For 10 crystals that contain molybdenum the calculated mean nearest-neighbour distance and effective hole mass are given below. The calculations used PBE+D3(BJ) and were run in GPAW.

```
crystal	structure	mean nearest-neighbour distance (Å)	hole mass (mₑ)
WMoO4	Cm	2.029	0.479
MoS2	P6_3/mmc	2.399	0.711
Mo2SeS3	C2/m	2.418	0.800
WMoTe2S2	Cm	2.511	0.868
W3MoTeSe4S3	Pm	2.472	0.879
Mo4SeS7	P3m1	2.410	0.963
Mo4Te2Se5S	P3m1	2.539	0.990
Mo2Se3S	P-6m2	2.495	1.100
WMoTeSe3	P3m1	2.564	1.427
W2Mo2Te5S3	Pm	2.532	2.251
```

Of all entries, W2Mo2Te5S3 shows the largest effective hole mass (2.251 mₑ) and WMoO4 the smallest (0.479 mₑ). Crystals with a larger effective hole mass tend to have a larger mean nearest-neighbour distance as well, though not in every case. The tendency does not hold for Mo4SeS7 and WMoTe2S2. Although Mo4SeS7 has the larger effective hole mass, 0.963 mₑ compared with 0.868 mₑ, its mean nearest-neighbour distance of 2.410 Å is smaller than the 2.511 Å of WMoTe2S2. The 5 crystals that contain tellurium have a mean effective hole mass of 1.283 mₑ, the others one of 0.811 mₑ.